**A look at the lattice parameter a, density and band gap of crystals of space group P3m1 that contain arsenic**

For this comparison I took 13 crystals of space group P3m1 that contain arsenic and calculated their lattice parameter a, density and band gap with PBE+D3(BJ), using SIESTA 5.4.2. Unlike the other values, the mean atomic mass comes straight from the chemical formula.

| crystal | mean atomic mass (u) | a (Å) | density (g/cm³) | band gap (eV) |
|---|---|---|---|---|
| In2SbAs | 107 | 4.49 | 5.49 | 0.0 |
| AlIn3SbAs3 | 90 | 4.32 | 5.16 | 0.0 |
| Ga2InSbAs2 | 88 | 4.25 | 5.32 | 0.0 |
| MgCd2AsP | 71 | 4.23 | 5.61 | 0.2 |
| AlIn3As3P | 78 | 4.21 | 4.90 | 0.3 |
| AlGaSbAs | 73 | 4.20 | 4.60 | 0.0 |
| Ga2SbAs | 84 | 4.20 | 5.29 | 0.0 |
| Al2SbAs | 63 | 4.19 | 3.96 | 0.4 |
| AlGa3In2As6 | 76 | 4.15 | 5.01 | 0.0 |
| AlIn3As3N | 76 | 4.06 | 5.30 | 0.0 |
| Mg2AsCl | 40 | 4.03 | 2.89 | 1.4 |
| GaAlAs2 | 62 | 4.02 | 4.42 | 0.8 |
| Ga2AsP | 61 | 3.94 | 4.65 | 0.9 |

The mean atomic mass and the lattice parameter a largely move in step: the higher the one, the larger the other, as a rule. The rule does not hold for Ga2SbAs compared with MgCd2AsP. Its mean atomic mass is higher (84 u versus 71 u), but its lattice parameter a is smaller (4.20 Å versus 4.23 Å). I found another exception in AlIn3As3N and Al2SbAs. Although AlIn3As3N has the higher mean atomic mass of the two, 76 u versus 63 u, its lattice parameter a is smaller: 4.06 Å against 4.19 Å for Al2SbAs. Splitting the table in two, I get a mean lattice parameter a of 4.28 Å for the 6 crystals that contain antimony and of 4.09 Å for the rest.